For 6 crystals that contain zinc, the table gives effective electron mass and density. The values come from r2SCAN calculations that I run in VASP. The mean atomic mass is taken from the formula, not from the calculations.

| crystal | structure | electron mass (mₑ) | mean atomic mass (u) | density (g/cm³) |
|---|---|---|---|---|
| Zn2Cd9HgS12 | Cm | 0.155 | 72 | 4.891 |
| ZnCd3Te2Se2 | Amm2 | 0.095 | 102 | 5.587 |
| Zn4Te2SeS | P3m1 | 0.157 | 78 | 5.255 |
| Na2ZnSnSe3S | Cm | 0.211 | 62 | 4.115 |
| Sr4MgZnN4 | Cmmm | 0.272 | 50 | 4.200 |
| ZnInAgTe3 | Cm | 0.076 | 112 | 5.777 |

As a rule, though not a strict one, a crystal with a larger effective electron mass has a lower mean atomic mass. Against this tendency, Zn4Te2SeS has a larger effective electron mass than Zn2Cd9HgS12 (0.157 mₑ against 0.155 mₑ) and yet a higher mean atomic mass (78 u against 72 u). ZnInAgTe3 has the smallest effective electron mass, 0.076 mₑ, and Sr4MgZnN4 the largest, 0.272 mₑ.